### Status of the formation energy, basal-plane thermal expansion coefficient at 300 K and lattice parameter a calculations for crystals of space group P-4m2

So far I have finished 11 crystals of space group P-4m2. The table shows their formation energy, basal-plane thermal expansion coefficient at 300 K and lattice parameter a, all calculated with PBEsol in VASP.

| crystal | formation energy (eV/atom) | basal-plane thermal expansion coefficient at 300 K (×10⁻⁶/K) | a (Å) |
|---|---|---|---|
| B2PN | -0.38 | 4.1 | 2.8860 |
| InBN2 | -0.11 | 7.3 | 2.9188 |
| B2AsN | 0.01 | 6.4 | 2.9732 |
| GaBP2 | -0.20 | 4.0 | 3.4720 |
| Ga2PN | -0.28 | 6.5 | 3.5228 |
| GaBAs2 | 0.01 | 5.2 | 3.6488 |
| Si3Ge | 0.01 | 3.1 | 3.8801 |
| SiGe3 | 0.01 | 5.3 | 3.9629 |
| Si2GeSn | 0.11 | 4.1 | 4.0749 |
| Ga2SbP | -0.19 | 6.3 | 4.0759 |
| SiGe2Sn | 0.06 | 4.9 | 4.1046 |

I see no clear relation between lattice parameter a and basal-plane thermal expansion coefficient at 300 K in this table. I find the largest basal-plane thermal expansion coefficient at 300 K for InBN2, at 7.3 ×10⁻⁶/K, and the smallest basal-plane thermal expansion coefficient at 300 K for Si3Ge, at 3.1 ×10⁻⁶/K. Averaged over the 4 crystals that contain nitrogen, the basal-plane thermal expansion coefficient at 300 K is 6.1 ×10⁻⁶/K. For the rest it is 4.7 ×10⁻⁶/K.